A table of band gap and surface energy for films with (110) faces that contain hydrogen

Here are 6 films with (110) faces that contain hydrogen, each with its band gap and surface energy as calculated with PBEsol in the unnamed code.

| crystal | crystal structure | film | band gap (eV) | surface energy (J/m²) |
|---|---|---|---|---|
| Cs2PtH3F3(110) | Fmm2 | 6.2 Å | 2.704 | 0.146 |
| HC2N3(110) | Cmc2_1 | 7.7 Å | 3.015 | 0.396 |
| LiH(110) | rock salt | 7.0 Å | 2.695 | 0.820 |
| LaH3(110) | Fm-3m | 11.7 Å | 0.602 | 0.863 |
| Li4HN(110) | I4_1/a | 5.1 Å | 1.631 | 0.879 |
| LaH2(110) | fluorite | 4.0 Å | 0.000 | 0.932 |

By surface energy, LaH2(110) comes out on top with 0.932 J/m² and Cs2PtH3F3(110) at the bottom with 0.146 J/m². Where the band gap is larger, the surface energy is usually lower. HC2N3(110) and Cs2PtH3F3(110) go against this. HC2N3(110) has the larger band gap (3.015 eV against 2.704 eV), yet its surface energy is higher (0.396 J/m² against 0.146 J/m²).